# The band gap, density and volume per atom of crystals of space group I-4 that contain selenium

The table below lists the band gap, density and volume per atom of 10 crystals of space group I-4 that contain selenium, all calculated with HSE06 in the unnamed code.

<table>
<tr><th>crystal</th><th>band gap (eV)</th><th>density (g/cm³)</th><th>volume per atom (Å³)</th></tr>
<tr><td>Li2HgSiSe4</td><td>2.9</td><td>4.752</td><td>24.4</td></tr>
<tr><td>AlCu2BSe4</td><td>2.6</td><td>5.142</td><td>19.4</td></tr>
<tr><td>AlGaSe5</td><td>2.4</td><td>4.595</td><td>25.4</td></tr>
<tr><td>GaCu2BSe4</td><td>2.1</td><td>5.568</td><td>19.5</td></tr>
<tr><td>InAgGeSe4</td><td>1.9</td><td>5.370</td><td>27.0</td></tr>
<tr><td>ZrZnCu2Se4</td><td>1.9</td><td>5.275</td><td>23.6</td></tr>
<tr><td>InCu2BSe4</td><td>1.8</td><td>5.673</td><td>20.8</td></tr>
<tr><td>Ga2CuAgSe4</td><td>1.3</td><td>5.508</td><td>23.6</td></tr>
<tr><td>TlCu2BSe4</td><td>1.0</td><td>6.439</td><td>21.2</td></tr>
<tr><td>In2CuAgSe4</td><td>0.8</td><td>5.611</td><td>26.5</td></tr>
</table>

The band gap ranges from 0.8 eV for In2CuAgSe4 up to 2.9 eV for Li2HgSiSe4. On the whole, crystals with a higher density have a smaller band gap, although the pattern is not perfect.

GaCu2BSe4 and InAgGeSe4 are a case where the tendency fails, since GaCu2BSe4 has the higher density (5.568 g/cm³ compared with 5.370 g/cm³) but a band gap that is larger (2.1 eV compared with 1.9 eV). GaCu2BSe4 (density 5.568 g/cm³) and In2CuAgSe4 (density 5.611 g/cm³) are nearly identical in density but not in band gap, which is 2.1 eV and 0.8 eV respectively. Taking the 3 crystals that contain silver on their own gives a mean band gap of 1.3 eV, while the rest of the table averages 2.1 eV.